Densities of states near the Fermi level of crystals that contain sulfur from calculation

Calculations with PBE+D3(BJ) in VASP 6.6.1 supply the densities of states near the Fermi level of the 9 crystals that contain sulfur gathered in the following table. As for the mean atomic mass, it follows from the formula and involves no calculation.

| crystal | mean atomic mass (u) | DOS within 0.2 eV of the Fermi level (states/eV per atom) |
|---|---|---|
| ReTeS (P-3m1) | 115.29 | 0.68 |
| SnTeS (P-3m1) | 92.79 | 0.41 |
| Ta2SiS2 (R-3m) | 90.82 | 0.35 |
| WMoS4 (P2/m) | 68.01 | 0.34 |
| TaSnS4 (P-3m1) | 71.32 | 0.31 |
| GaS (NiAs type) | 50.89 | 0.28 |
| NbInSe2S2 (Pm) | 71.63 | 0.26 |
| TiSeS (P2_1/m) | 52.97 | 0.25 |
| TiPt2S6 (P-3m1) | 70.04 | 0.18 |

Between TiPt2S6 and ReTeS lies the full spread in density of states near the Fermi level, from 0.18 states/eV per atom to 0.68 states/eV per atom. Broadly, the mean atomic mass and the density of states near the Fermi level move in the same direction: the higher the one, the higher the other, with some exceptions. One exception is NbInSe2S2: its mean atomic mass is higher than that of WMoS4 (71.63 u against 68.01 u), yet its density of states near the Fermi level, 0.26 states/eV per atom, is lower than that of WMoS4, 0.34 states/eV per atom.